## C-axis phonon-limited resistivity at 300 K, basal-plane product of resistivity and mean free path, mean nearest-neighbour distance and density of states near the Fermi level for a set of crystals of space group P4/mmm

All values in the table below are results of calculations with r2SCAN in the unnamed code. They give the c-axis phonon-limited resistivity at 300 K, basal-plane product of resistivity and mean free path, mean nearest-neighbour distance and density of states near the Fermi level of 9 crystals of space group P4/mmm.

| crystal | c-axis phonon-limited resistivity at 300 K (μΩ cm) | basal-plane product of resistivity and mean free path (×10⁻¹⁶ Ω m²) | mean nearest-neighbour distance (Å) | DOS within 0.2 eV of the Fermi level (states/eV per atom) |
|---|---|---|---|---|
| Al3Cu2Ru | 8.8 | 13.4 | 2.557 | 0.177 |
| InCuPd2 | 5.6 | 21.8 | 2.747 | 0.214 |
| In4AuPd | 7.2 | 10.6 | 2.785 | 0.315 |
| AuPdSn4 | 16.2 | 11.3 | 2.835 | 0.354 |
| NbAl3Ni2 | 13.0 | 12.9 | 2.534 | 0.385 |
| CoW | 7.5 | 7.2 | 2.621 | 0.508 |
| Al3NiRu2 | 13.9 | 8.3 | 2.542 | 0.530 |
| AlCuRh2 | 12.3 | 8.7 | 2.561 | 0.951 |
| NiCu2Pt | 6.7 | 6.2 | 2.574 | 1.077 |

Of all crystals listed, InCuPd2 has the largest basal-plane product of resistivity and mean free path (21.8 ×10⁻¹⁶ Ω m²) and NiCu2Pt the smallest (6.2 ×10⁻¹⁶ Ω m²). Crystals with a higher density of states near the Fermi level tend to have a smaller basal-plane product of resistivity and mean free path. An exception is NbAl3Ni2 compared with In4AuPd. Although NbAl3Ni2 has the higher density of states near the Fermi level, 0.385 states/eV per atom against 0.315 states/eV per atom, its basal-plane product of resistivity and mean free path of 12.9 ×10⁻¹⁶ Ω m² is larger than the 10.6 ×10⁻¹⁶ Ω m² of In4AuPd. Of the crystals listed, 3 contain palladium. Their mean basal-plane product of resistivity and mean free path is 14.6 ×10⁻¹⁶ Ω m², while that of the others is 9.4 ×10⁻¹⁶ Ω m².